I ran PBE+D3(BJ) calculations in GPAW on 11 crystals of three elements, and the table below collects their elastic constant C12 and band gap. The mean atomic mass needs no calculation. It is fixed by the formula.

| crystal | mean atomic mass (u) | C12 (GPa) | band gap (eV) |
|---|---|---|---|
| In3AsP2 (I-4m2) | 80.2 | 28 | 0.30 |
| BaLiBi (P-62m) | 117.8 | 18 | 0.50 |
| TiSnSe4 (P3m1) | 80.4 | 28 | 0.00 |
| Sb2I3Cl3 (P31m) | 91.3 | 10 | 2.19 |
| CdHgI4 (P-4m2) | 136.8 | 4 | 1.51 |
| BiSbI6 (R3) | 136.5 | 8 | 2.13 |
| Al3AsP2 (I-4m2) | 36.3 | 35 | 1.46 |
| HfSnTe4 (P-3m1) | 134.6 | 22 | 0.00 |
| LiAlI4 (P-4m2) | 90.3 | 31 | 0.17 |
| ScInO3 (P3m1) | 41.6 | 140 | 1.20 |
| SnPbI6 (R3) | 135.9 | 8 | 0.63 |

- I see a tendency for a higher elastic constant C12 to go with a lower mean atomic mass. It is not without exceptions.
- Compare HfSnTe4 with Sb2I3Cl3: HfSnTe4 has the higher elastic constant C12 (22 GPa versus 10 GPa), but a mean atomic mass (134.6 u) that is higher than that of Sb2I3Cl3 (91.3 u).
- ScInO3 has the highest elastic constant C12 here (140 GPa), while CdHgI4 has the lowest (4 GPa).